**Crystals of space group P-6m2: bulk modulus and mean nearest-neighbour distance**

This covers 10 crystals of space group P-6m2. For each one the table gives bulk modulus and mean nearest-neighbour distance, calculated with PET-OMat-S in UPET.

| crystal | bulk modulus (GPa) | mean nearest-neighbour distance (Å) |
|---|---|---|
| W2MoC3 | 366.04 | 2.205 |
| MnAl9CdMo | 72.89 | 2.639 |
| TaNbGaCo3 | 196.39 | 2.496 |
| Mn6PtIr | 183.33 | 2.463 |
| Ag2AuPd | 115.79 | 2.859 |
| AgAu2Sb | 84.45 | 2.803 |
| Ta2NbN3 | 317.23 | 2.235 |
| V3Mn3SnPb | 103.40 | 2.529 |
| LaCeAl2Sn2 | 56.29 | 2.884 |
| AlW6SiC4 | 250.81 | 2.236 |

The highest bulk modulus in the table belongs to W2MoC3 (366.04 GPa). The lowest belongs to LaCeAl2Sn2 (56.29 GPa). There is a rough inverse trend. A higher bulk modulus mostly comes with a smaller mean nearest-neighbour distance. Compare Ag2AuPd with MnAl9CdMo. Ag2AuPd has a higher bulk modulus (115.79 GPa against 72.89 GPa). Its mean nearest-neighbour distance, though, is larger: 2.859 Å against 2.639 Å.